# Minimum direct gaps across crystals of space group Cmmm that contain oxygen

For 7 crystals of space group Cmmm that contain oxygen, the minimum direct gaps were calculated with G0W0@LDA using ABINIT 10.8.3, and the results are collected below. The crystal structures were relaxed with PBEsol before these calculations. The mean atomic mass needs no calculation, since the formula alone fixes it.

| crystal | minimum direct gap (eV) | mean atomic mass (u) |
|---|---|---|
| GeSnO4 | 2.851 | 42.56 |
| NbGaO4 | 3.066 | 37.77 |
| NbInO4 | 3.478 | 45.29 |
| NbTlO4 | 2.501 | 60.21 |
| ZrHfO4 | 5.492 | 55.62 |
| NbSbO4 | 0.931 | 46.44 |
| YTaO4 | 4.499 | 55.64 |

Of all the crystals listed, ZrHfO4 comes out with the largest minimum direct gap (5.492 eV), while NbSbO4 has the smallest (0.931 eV). No clear link between the minimum direct gap and the mean atomic mass shows up in these results. The series NbGaO4 3.066 eV, NbInO4 3.478 eV, NbTlO4 2.501 eV shows no steady trend in the minimum direct gap down the group. On average, the minimum direct gap comes to 2.494 eV for the 4 crystals that contain niobium and to 4.281 eV for the remaining ones.